**Computed band gaps of crystals that contain fluorine**

Using LDA within the unnamed code, we calculated the band gaps of 16 crystals that contain fluorine. The results are collected in the table. The mean atomic mass is fixed by the chemical formula and therefore does not depend on the calculations.

```
crystal         structure  mean atomic mass (u)  band gap (eV)
ScOF               P4/nmm                    27            4.4
PbF2                 Pnma                    82            4.1
KNiF3    cubic perovskite                    31            1.0
PbF2             fluorite                    82            4.2
RbCdF3   cubic perovskite                    51            3.0
KF              rock salt                    29            6.4
LiF             CsCl type                    13            8.3
KF                 P4/mmm                    29            3.3
ScF3                Pm-3m                    25            6.4
TlF                  Pbcm                   112            2.8
NaF             CsCl type                    21            6.2
KCdF3    cubic perovskite                    42            2.8
CsCdF3   cubic perovskite                    60            3.2
KF            zinc blende                    29            5.1
BaF2             P6_3/mmc                    58            5.9
SiF4                I-43m                    21            7.7
```

- The largest band gap in the table, 8.3 eV, belongs to LiF, and the smallest, 1.0 eV, to KNiF3.
- A larger band gap is, for the most part, accompanied by a lower mean atomic mass.
- One departure from the trend concerns PbF2 (Pnma) and KNiF3: the band gap of PbF2 (Pnma) is larger (4.1 eV versus 1.0 eV), yet its mean atomic mass (82 u) is higher than that of KNiF3 (31 u).

With LDA, calculated band gaps typically fall below those obtained experimentally.